**Density, mean nearest-neighbour distance, c-axis lattice thermal conductivity at 300 K and lattice parameter c computed for crystals of space group I-42m**

What follows are calculated density, mean nearest-neighbour distance, c-axis lattice thermal conductivity at 300 K and lattice parameter c for 7 crystals of space group I-42m. I did the calculations in UPET 0.3.1 at the PET-OMat-S+D3(BJ) level.

| crystal | density (g/cm³) | mean nearest-neighbour distance (Å) | c-axis lattice thermal conductivity at 300 K (W/(m K)) | c (Å) |
|---|---|---|---|---|
| Al3InSb4 | 4.654 | 2.6834 | 13.19 | 12.48 |
| ZnCu2GeTe4 | 6.021 | 2.5638 | 6.67 | 11.92 |
| CdCu2GeTe4 | 6.063 | 2.5966 | 2.48 | 11.91 |
| Al4Sb2AsP | 3.785 | 2.4724 | 25.25 | 11.74 |
| Al3InAs4 | 4.278 | 2.4753 | 17.78 | 11.54 |
| Al3InP4 | 3.099 | 2.3806 | 21.77 | 11.10 |
| NiSi3P4 | 3.251 | 2.1869 | 34.55 | 10.28 |

I get the highest c-axis lattice thermal conductivity at 300 K for NiSi3P4 (34.55 W/(m K)) and the lowest c-axis lattice thermal conductivity at 300 K for CdCu2GeTe4 (2.48 W/(m K)). I see a general trend: a higher density usually comes with a lower c-axis lattice thermal conductivity at 300 K. An exception I noticed is Al4Sb2AsP: its density of 3.785 g/cm³ is above the 3.099 g/cm³ of Al3InP4, but its c-axis lattice thermal conductivity at 300 K, 25.25 W/(m K), is higher than the 21.77 W/(m K) I get for Al3InP4. The c-axis lattice thermal conductivity at 300 K goes down with each heavier member of the group: Al3InP4 21.77 W/(m K), Al3InAs4 17.78 W/(m K), Al3InSb4 13.19 W/(m K). Split by whether they contain phosphorus, the crystals give mean c-axis lattice thermal conductivities at 300 K of 27.19 W/(m K) (those 3) and 10.03 W/(m K) (the rest).